Comparing effective hole mass and minimum direct gap in crystals that contain silicon

Using SIESTA with PBE, the effective hole mass and minimum direct gap were calculated for 9 crystals that contain silicon. The table below shows what came out. We should keep in mind that the mean atomic mass is not a calculated result. It is simply read off from the formula.

| crystal | structure | hole mass (mₑ) | minimum direct gap (eV) | mean atomic mass (u) |
|---|---|---|---|---|
| Si2Ge3Sn | Imm2 | 0.053 | 0.3 | 65.5 |
| HfSiC2 | Pm | 0.479 | 0.5 | 57.6 |
| HfSiO4 | P-42_1m | 2.184 | 3.0 | 45.1 |
| SnSiO4 | C222_1 | 3.784 | 2.9 | 35.1 |
| SiGe3O8 | P3m1 | 1.989 | 2.6 | 31.2 |
| ZnSiO3 | Imm2 | 0.948 | 2.4 | 28.3 |
| TiSiC2 | Cm | 0.863 | 1.0 | 25.0 |
| Si4GeC5 | Cm | 0.482 | 2.0 | 24.5 |
| SiC | zinc blende | 0.486 | 4.5 | 20.0 |

The effective hole mass spans a range from 0.053 mₑ for Si2Ge3Sn up to 3.784 mₑ for SnSiO4. These are the smallest and largest values in the table. There is a tendency in the table: where the effective hole mass is larger, the minimum direct gap is usually larger as well. It is a tendency, not a strict law, so some crystals may not follow it. We can see an exception when we compare SiGe3O8 with SiC. SiGe3O8 has the larger effective hole mass (1.989 mₑ against 0.486 mₑ), and yet its minimum direct gap of 2.6 eV is smaller than the 4.5 eV of SiC. The 4 crystals that contain oxygen have a mean effective hole mass of 2.226 mₑ, while the rest have a mean of 0.473 mₑ. For HfSiC2 the effective hole mass is 0.479 mₑ, and for SiC it is 0.486 mₑ, which is very close. The minimum direct gap of the two is not close at all: 0.5 eV compared with 4.5 eV.